This page collects the calculated electron affinity, ionisation energy and minimum direct gap of 6 films that contain cadmium, obtained with revPBE in SIESTA. Before these calculations, the crystal structures had been relaxed with PBEsol.

```
crystal,crystal structure,film,electron affinity (eV),ionisation energy (eV),minimum direct gap (eV)
CdHgTeS(11-20),R3m,8.7 Å,3.8,5.2,1.42
CdGeP2(110),I-42d,6.1 Å,4.6,5.2,0.60
CdTiO3(10-11),R-3,13.0 Å,2.9,5.8,2.99
Cd3TeSeS(11-20),P3m1,8.7 Å,3.8,5.5,1.71
HgCdSe2(11-20),P3m1,4.3 Å,3.5,5.6,2.13
Mg2CdO3(100),C2/m,13.2 Å,2.5,4.4,2.19
```

Of all entries, CdTiO3(10-11) has the largest minimum direct gap (2.99 eV) and CdGeP2(110) the smallest minimum direct gap (0.60 eV). Crystals with a larger minimum direct gap mostly have a smaller electron affinity. Not all crystals follow this. CdTiO3(10-11) has a larger minimum direct gap than Mg2CdO3(100) (2.99 eV against 2.19 eV) but a larger electron affinity (2.9 eV against 2.5 eV).